## Crystals of two elements: transverse speed of sound, Poisson's ratio, Young's modulus and longitudinal speed of sound

We take 20 crystals of two elements and compare their transverse speed of sound, Poisson's ratio, Young's modulus and longitudinal speed of sound, calculated with PBE using SIESTA.

| crystal | structure | transverse speed of sound (km/s) | Poisson's ratio | Young's modulus (GPa) | longitudinal speed of sound (km/s) |
|---|---|---|---|---|---|
| LaP | rock salt | 3.00 | 0.24 | 111.6 | 5.1 |
| Li3In | Fm-3m | 2.29 | 0.23 | 39.4 | 3.9 |
| LaPt2 | cubic Laves | 2.15 | 0.31 | 175.9 | 4.1 |
| CuSn2 | fluorite | 1.44 | 0.40 | 41.6 | 3.5 |
| CaPd5 | P6/mmm | 2.42 | 0.31 | 131.6 | 4.6 |
| YIn3 | Cu3Au type | 1.88 | 0.30 | 66.0 | 3.5 |
| AgPd3 | Cu3Au type | 1.95 | 0.37 | 115.8 | 4.2 |
| WS3 | ReO3 type | 3.02 | 0.31 | 107.2 | 5.8 |
| CsI | CsCl type | 1.33 | 0.27 | 20.5 | 2.4 |
| La3In | Cu3Au type | 1.70 | 0.30 | 49.4 | 3.1 |
| Si3Sn | P-4m2 | 3.75 | 0.22 | 119.0 | 6.3 |
| NiS | NiAs type | 2.03 | 0.42 | 65.3 | 5.5 |
| NbP | NiAs type | 4.10 | 0.26 | 270.9 | 7.2 |
| AgPt | P4/mmm | 1.33 | 0.41 | 75.3 | 3.5 |
| Ta3Nb | Fm-3m | 2.01 | 0.36 | 160.1 | 4.4 |
| Au3Pd | Cu3Au type | 1.15 | 0.43 | 62.9 | 3.2 |
| HfAg3 | Cu3Au type | 1.41 | 0.41 | 60.6 | 3.5 |
| Li3As | Cu3Au type | 2.77 | 0.27 | 49.2 | 4.9 |
| ZrP | rock salt | 3.83 | 0.26 | 203.0 | 6.7 |
| CuAu3 | Cu3Au type | 1.28 | 0.41 | 75.3 | 3.2 |

Crystals with a higher longitudinal speed of sound tend to have a higher transverse speed of sound as well, though not in every case. AgPt breaks this: its longitudinal speed of sound is higher than that of La3In, 3.5 km/s against 3.1 km/s, yet its transverse speed of sound is lower, 1.33 km/s against 1.70 km/s.